# Calculated density of states near the Fermi level and change in volume per atom of point defects in crystals that contain copper

We calculated the density of states near the Fermi level and change in volume per atom of 19 point defects in crystals that contain copper with r2SCAN. The calculations used VASP. The table gives the results.

\begin{tabular}{lrrrr}
\hline
crystal & crystal structure & defect & DOS within 0.4 eV of the Fermi level (states/eV per atom) & change in volume (\%) \\
\hline
CuAsS & Pnma & Ge-doped, cell of 24 atoms & 0.19 & -0.19 \\
SrCu4As2 & R-3m & 12.5\% Si & 0.23 & -0.14 \\
Cu5AgSn2 & Pmm2 & 25\% Sb & 0.23 & 0.86 \\
LaCu2Si2 & I4/mmm & Ge-doped, cell of 25 atoms & 0.27 & 0.61 \\
MgCu & CsCl type & Al-doped, cell of 32 atoms & 0.28 & -1.11 \\
Cu3Ag & C2/m & 5.56\% Pd & 0.29 & 1.34 \\
Al2Cu & P-3m1 & Mn-doped, cell of 27 atoms & 0.30 & 0.36 \\
CuAuSn2 & P3m1 & 5.56\% In & 0.31 & -0.26 \\
Cu & fcc & Hf-doped, cell of 27 atoms & 0.32 & 3.61 \\
CuS & P6\_3/mmc & 16.7\% As & 0.32 & 1.61 \\
MgCu2O3 & Pmmn & 16.7\% C & 0.33 & -0.44 \\
Li6AlCu & P-6m2 & 8.33\% Ag & 0.34 & -2.79 \\
Al7Cu & C2/m & In-doped, cell of 24 atoms & 0.35 & 2.59 \\
Cu2NF & P-4m2 & 12.5\% O & 0.36 & -1.61 \\
CuPdP & P-62m & 16.7\% S & 0.40 & 1.36 \\
TiAlCu2 & Heusler & Ta-doped, cell of 32 atoms & 0.42 & 0.45 \\
Co2CuS4 & spinel & 12.5\% Si & 0.42 & 1.01 \\
LaCu5 & P6/mmm & 25\% Hf & 0.57 & -3.61 \\
Cu2Ru3Mo & P-6m2 & 16.7\% Au & 0.93 & 2.36 \\
\hline
\end{tabular}

Change in volume per atom and density of states near the Fermi level vary without a clear pattern across the table. The highest density of states near the Fermi level in the table belongs to Cu2Ru3Mo with 16.7% Au (0.93 states/eV per atom). The lowest density of states near the Fermi level belongs to Ge-doped CuAsS (0.19 states/eV per atom).